# Computed net spin moment per atom and band gap on the k-point mesh of crystals of space group P-1 that contain fluorine

We calculate the net spin moment per atom and band gap on the k-point mesh of 15 crystals of space group P-1 that contain fluorine with r2SCAN, using VASP, and collect the results in the table below. The crystal structures stem from an earlier relaxation with PBE+U. A gap below 0.1 eV counts as zero.

| crystal | net moment per atom (μB) | gap on the k-point mesh (eV) |
|---|---|---|
| MnCu2O2F | 0.667 | 0.00 |
| K4CoPd3F12 | 0.045 | 0.00 |
| Tl2CoAuF6 | 0.002 | 0.00 |
| Ba2CrCo2F12 | 0.235 | 0.00 |
| Cs3MnF6 | 0.400 | 0.97 |
| K3MnF6 | 0.400 | 1.03 |
| Zr2CoAgF11 | 0.200 | 1.94 |
| Sr2Mn2Ni5F18 | 0.148 | 2.34 |
| NaLiFeF5 | 0.000 | 2.37 |
| VPb2O2F5 | 0.000 | 2.56 |
| Sr2Mn7F18 | 0.185 | 3.11 |
| Ca2Mn7F18 | 0.185 | 3.14 |
| Ba2Mn7F18 | 0.185 | 3.16 |
| KZr2MnF11 | 0.333 | 3.98 |
| KHf2MnF11 | 0.333 | 4.64 |

Averaging over the 9 crystals that contain manganese, we obtain a net spin moment per atom of 0.315 μB. The remaining crystals average 0.080 μB. We find no clear connection between the net spin moment per atom and the band gap on the k-point mesh here.